**Calculated electron affinity and band gap of films that contain aluminium**

The table below gives the electron affinity and band gap of 13 films that contain aluminium. All values were calculated with r2SCAN in VASP.

<table>
<tr><th>crystal</th><th>crystal structure</th><th>film</th><th>electron affinity (eV)</th><th>band gap (eV)</th></tr>
<tr><td>InAlSb2(11-20)</td><td>R3m</td><td>6.7 Å</td><td>4.6</td><td>0.364</td></tr>
<tr><td>Al3AsP2(010)</td><td>Imm2</td><td>17.6 Å</td><td>4.4</td><td>1.334</td></tr>
<tr><td>Al2In3As3P2(11-20)</td><td>R3m</td><td>4.1 Å</td><td>3.6</td><td>2.154</td></tr>
<tr><td>AlInBiAs(11-20)</td><td>R3m</td><td>20.1 Å</td><td>4.3</td><td>0.413</td></tr>
<tr><td>Al2GaInN4(100)</td><td>I-4</td><td>4.5 Å</td><td>3.5</td><td>1.140</td></tr>
<tr><td>Sc2AlN3(001)</td><td>C2/m</td><td>5.9 Å</td><td>1.4</td><td>1.999</td></tr>
<tr><td>AlSb(11-20)</td><td>wurtzite</td><td>6.5 Å</td><td>4.5</td><td>0.853</td></tr>
<tr><td>ScAl2InN4(11-20)</td><td>P3m1</td><td>6.6 Å</td><td>3.1</td><td>1.918</td></tr>
<tr><td>AlGa3InP5(11-20)</td><td>R3m</td><td>5.9 Å</td><td>4.9</td><td>0.803</td></tr>
<tr><td>Al2InSb3(100)</td><td>I-4m2</td><td>4.4 Å</td><td>3.7</td><td>1.504</td></tr>
<tr><td>GaAlN2(100)</td><td>P-4m2</td><td>11.0 Å</td><td>3.3</td><td>2.443</td></tr>
<tr><td>Al3GaIn2As3P3(010)</td><td>Cm</td><td>12.1 Å</td><td>4.0</td><td>1.503</td></tr>
<tr><td>AlGa2Sb2As(11-20)</td><td>P3m1</td><td>8.5 Å</td><td>4.0</td><td>1.043</td></tr>
</table>

Of the crystals in the table, GaAlN2(100) has the largest band gap (2.443 eV) and InAlSb2(11-20) the smallest (0.364 eV). Crystals with a larger band gap mostly have a smaller electron affinity. The tendency does not hold for Al3AsP2(010) and AlGa2Sb2As(11-20). With 1.334 eV against 1.043 eV, Al3AsP2(010) has the larger band gap, but with 4.4 eV against 4.0 eV, its electron affinity is larger. The 4 crystals that contain nitrogen have a mean band gap of 1.875 eV. For the others, the mean is 1.108 eV.